# The band gap and mean nearest-neighbour distance of crystals that contain magnesium

The table lists 20 crystals that contain magnesium with their band gap and mean nearest-neighbour distance. All values were calculated with RPBE in VASP 6.6.1. The band gaps here come from RPBE. They are usually smaller than measured values.

| crystal | structure | band gap (eV) | mean nearest-neighbour distance (Å) |
|---|---|---|---|
| Li2MgBi | P4/mmm | 0.0 | 3.1344 |
| BaMg2Sb2 | P-3m1 | 0.9 | 3.0718 |
| Li4Mg3Bi | Im-3m | 0.0 | 3.0247 |
| LiMg | CsCl type | 0.0 | 3.0088 |
| MgZn | Pmma | 0.0 | 2.8901 |
| BaMg2As2 | P-3m1 | 1.2 | 2.8748 |
| BaMg2P2 | P-3m1 | 1.2 | 2.7881 |
| Mg2Si | antifluorite | 0.3 | 2.7759 |
| MgHgSe2 | P3m1 | 0.3 | 2.6662 |
| Mg2CdHgSe4 | Pmm2 | 1.0 | 2.6549 |
| MgCdSe2 | R3m | 1.3 | 2.6496 |
| Mg2CdO3 | P3m1 | 1.1 | 2.0393 |
| MgO2 | rutile | 0.0 | 2.0196 |
| MgO2 | I4_1/amd | 0.0 | 2.0193 |
| MgO | zinc blende | 3.5 | 2.0133 |
| MgGeN2 | P2_1/c | 2.1 | 1.9489 |
| MgGeO3 | R-3 | 3.4 | 1.9456 |
| MgSiN2 | P3m1 | 1.4 | 1.8025 |
| MgO2 | Pa-3 | 3.7 | 1.7211 |
| MgO2 | R-3m | 2.3 | 1.7120 |

The mean nearest-neighbour distance and the band gap tend to move in opposite directions. A larger mean nearest-neighbour distance usually comes with a smaller band gap. Compare BaMg2As2 with MgO2 (I4_1/amd). The mean nearest-neighbour distance is 2.8748 Å for BaMg2As2 and 2.0193 Å for MgO2 (I4_1/amd). The band gap is 1.2 eV for BaMg2As2 and 0.0 eV for MgO2 (I4_1/amd), so it is larger for the crystal with the larger mean nearest-neighbour distance. The mean nearest-neighbour distance ranges from 1.7120 Å for MgO2 (R-3m) to 3.1344 Å for Li2MgBi.